The table lists maximum zone-centre phonon frequency without LO shift, formation energy and Poisson's ratio for 12 crystals that contain gallium. I calculated every value with MACE-MPA-0+D3(BJ), running MACE.

| crystal | max. phonon at Γ, no LO shift (cm⁻¹) | formation energy (eV/atom) | Poisson's ratio |
|---|---|---|---|
| GaInSb2 (P3m1) | 203.6 | −0.07 | 0.307 |
| Ga3BP4 (R3m) | 572.3 | −0.21 | 0.306 |
| Ga3In5Te8 (P3m1) | 232.3 | −0.29 | 0.238 |
| Ga5AsP4 (Cm) | 370.2 | −0.40 | 0.288 |
| GaIn3Se4 (Pm) | 252.0 | −0.52 | 0.266 |
| Ga4TeSeS2 (Cm) | 302.6 | −0.56 | 0.247 |
| ScGa2N3 (Imm2) | 613.4 | −0.94 | 0.319 |
| GdGa3O6 (Cm) | 686.1 | −2.41 | 0.350 |
| Lu2GaInO6 (P-3m1) | 643.3 | −2.66 | 0.426 |
| Sc2GaInO6 (P-3m1) | 609.6 | −2.70 | 0.370 |
| Ce2AlGaO6 (R-3) | 737.7 | −3.11 | 0.309 |
| Y3GaO6 (R3) | 596.8 | −3.28 | 0.329 |

Of all the crystals here, GaInSb2 has the highest formation energy (−0.07 eV/atom) and Y3GaO6 the lowest (−3.28 eV/atom). Where the maximum zone-centre phonon frequency without LO shift is higher, the formation energy tends to be lower. GdGa3O6 and Y3GaO6 go the other way. The maximum zone-centre phonon frequency without LO shift is 686.1 cm⁻¹ for GdGa3O6 and 596.8 cm⁻¹ for Y3GaO6, so higher for GdGa3O6, but the formation energy of GdGa3O6 is higher, −2.41 eV/atom against −3.28 eV/atom. The same goes for Ga3BP4 compared with GaIn3Se4. Its maximum zone-centre phonon frequency without LO shift is higher, 572.3 cm⁻¹ versus 252.0 cm⁻¹, but its formation energy, at −0.21 eV/atom, is higher than the −0.52 eV/atom of GaIn3Se4. Taking the 5 crystals that contain oxygen, the mean formation energy is −2.83 eV/atom, against −0.43 eV/atom for the rest. ScGa2N3 and Sc2GaInO6 have nearly the same maximum zone-centre phonon frequency without LO shift (613.4 cm⁻¹ and 609.6 cm⁻¹), but clearly different values of the formation energy: −0.94 eV/atom against −2.70 eV/atom.